Listed here are 13 point defects in crystals that contain hafnium with their distance to the site's neighbours and change in volume per atom, all calculated with MACE-MPA-0 using MACE.

| crystal | crystal structure | defect | mean distance to neighbours (Å) | change in volume (%) |
|---|---|---|---|---|
| ZrHfO4 | Pban | Ta-doped, cell of 24 atoms | 2.20 | -1.563 |
| ZrHfNbN3 | Imm2 | 11.1% Ta | 2.22 | 0.003 |
| HfTiSbP | P6_3mc | C-doped, cell of 32 atoms | 2.30 | -2.080 |
| Hf3N4 | I-43d | Mn-doped, cell of 28 atoms | 2.32 | 0.233 |
| Hf3CN2 | P2/m | 25% O | 2.36 | 0.631 |
| La2MgHfO6 | P2_1/c | S-doped, cell of 40 atoms | 2.36 | 2.805 |
| Hf2TiVO8 | Cm | 12.5% N | 1.97 | 0.291 |
| HfN | rock salt | Zn-doped, cell of 32 atoms | 2.23 | -0.680 |
| MgHfSi2O7 | C2 | Al-doped, cell of 33 atoms | 1.79 | 0.391 |
| HfTiSi2 | P2_1/m | V-doped, cell of 32 atoms | 2.62 | -1.479 |
| Zr7HfN8 | C2/m | Nb-doped, cell of 32 atoms | 2.31 | -0.591 |
| Hf2InC | P6_3/mmc | Zn-doped, cell of 32 atoms | 3.21 | -0.811 |
| Hf2CO | R-3m | Ti-doped, cell of 28 atoms | 2.27 | -0.975 |

Judged from this table, distance to the site's neighbours and change in volume per atom are not related in any obvious manner. Of the crystals listed, 3 contain carbon. Their mean distance to the site's neighbours is 2.61 Å, compared with 2.23 Å for the others. Compare C-doped HfTiSbP and Mn-doped Hf3N4: the distance to the site's neighbours differs little (2.30 Å against 2.32 Å), while the change in volume per atom differs markedly (-2.080 % against 0.233 %).